# Point defects in crystals that contain palladium: distance to the site's neighbours and change in volume per atom

For each of 6 point defects in crystals that contain palladium, the table gives the distance to the site's neighbours and change in volume per atom as calculated with PET-MAD-S 1.6 in UPET.

```
crystal  crystal structure                                                                 defect  mean distance to neighbours (Å)  change in volume (%)
LiPd2Ge            Heusler                                                                 25% Al                           2.6006                 -0.54
Al3Pd2                C2/m  Ag-doped, −1.5% biaxial strain in the (11-20) plane, cell of 30 atoms                           2.7156                  0.48
Ti2Pd               I4/mmm                                                               5.56% Pt                           2.7275                 -0.03
InPd3               I4/mmm                                             Mg-doped, cell of 32 atoms                           2.8159                 -0.53
PdPtTeS               Pmm2                                                               12.5% Bi                           2.8226                  2.76
AuPdSn8               C222                                             Bi-doped, cell of 30 atoms                           3.0531                  0.79
```

On the whole, the distance to the site's neighbours rises with the change in volume per atom. For Ag-doped Al3Pd2 and Mg-doped InPd3 the order is different: Ag-doped Al3Pd2 has the larger change in volume per atom (0.48 % versus -0.53 %), while its distance to the site's neighbours (2.7156 Å) is smaller than that of Mg-doped InPd3 (2.8159 Å). The change in volume per atom of PdPtTeS with 12.5% Bi is the largest in the table, at 2.76 %, and that of LiPd2Ge with 25% Al the smallest, at -0.54 %.